In the table below are the lattice parameter a and density of 8 crystals with the rock-salt structure that contain arsenic. These values were not taken from elsewhere but calculated by us with LDA in VASP 6.6.1.

```
crystal   a (Å)  density (g/cm³)
ErAs     5.6624              8.9
DyAs     5.6753              8.6
TbAs     5.6936              8.4
NbAs     5.1872              8.0
ZrAs     5.3759              7.1
TiAs     5.0851              6.2
BAs      4.5509              6.0
AlAs     5.2223              4.8
```

The highest density in the table belongs to ErAs (8.9 g/cm³), and the lowest to AlAs (4.8 g/cm³). As the density becomes higher, the lattice parameter a generally becomes larger as well, though a few crystals may depart from this pattern. This tendency does not hold everywhere. ErAs has a higher density than TbAs (8.9 g/cm³ against 8.4 g/cm³), yet its lattice parameter a of 5.6624 Å is smaller than the 5.6936 Å of TbAs.

Volumes calculated with LDA tend to be a little smaller than measured ones, which makes the resulting densities slightly too high.